Films that contain silicon: minimum direct gap and ionisation energy

Values of minimum direct gap and ionisation energy for 18 films that contain silicon follow. They were calculated with r2SCAN in VASP. The structures used here were relaxed with PBEsol in advance.

| crystal | crystal structure | film | minimum direct gap (eV) | ionisation energy (eV) |
|---|---|---|---|---|
| Si3Ge2Sn(11-20) | P3m1 | 4.0 Å, H-capped | 2.328 | 5.15 |
| Si3Sn(100) | Pmma | 5.9 Å, H-capped | 1.466 | 4.93 |
| ZrSiSO3(110) | – | 9 Å, S at the surface | 2.638 | 6.74 |
| Si3GeSn2(010) | Imm2 | 8.3 Å, H-capped | 0.884 | 4.55 |
| TiSiC2(11-20) | P3m1 | 4.9 Å | 0.729 | 4.35 |
| Si3N4(0001) | P6_3/m | 5.8 Å | 2.784 | 6.43 |
| SiSn(11-20) | P3m1 | 8.5 Å, H-capped | 1.436 | 4.75 |
| SiGe2(11-20) | P3m1 | 5.9 Å, H-capped | 1.764 | 4.82 |
| ZrSiO4(100) | I-4m2 | 3.7 Å | 4.637 | 7.67 |
| SiGeSn(100) | C2/m | 6.2 Å, H-capped | 1.317 | 4.84 |
| Si2GeC(11-20) | P3m1 | 3.4 Å | 0.767 | 5.03 |
| SiC(110) | zinc blende | 13.9 Å, H-capped | 2.124 | 5.29 |
| NaAlSi(100) | P4/nmm | 8.2 Å | 0.337 | 3.39 |
| SiO2(001) | P4_12_12 | 8.8 Å | 4.239 | 8.40 |
| Y2Si3N4O3(100) | P-42_1m | 7.6 Å | 1.813 | 4.54 |
| SiGeN2O(010) | Cm | 7.5 Å | 2.186 | 6.73 |
| SiGe(110) | zinc blende | 3.9 Å, H-capped | 2.433 | 5.17 |
| Si3Ge(11-20) | R3m | 9.7 Å, H-capped | 1.258 | 4.77 |

The minimum direct gap ranges from 0.337 eV for NaAlSi(100) to 4.637 eV for ZrSiO4(100). In most cases a crystal with a higher ionisation energy also has a larger minimum direct gap. The trend does not hold for Si2GeC(11-20) and Y2Si3N4O3(100). Si2GeC(11-20) has the higher ionisation energy, 5.03 eV against 4.54 eV, but its minimum direct gap is smaller, 0.767 eV against 1.813 eV. Mean minimum direct gap: 3.103 eV for the 5 crystals that contain oxygen, 1.510 eV for the rest.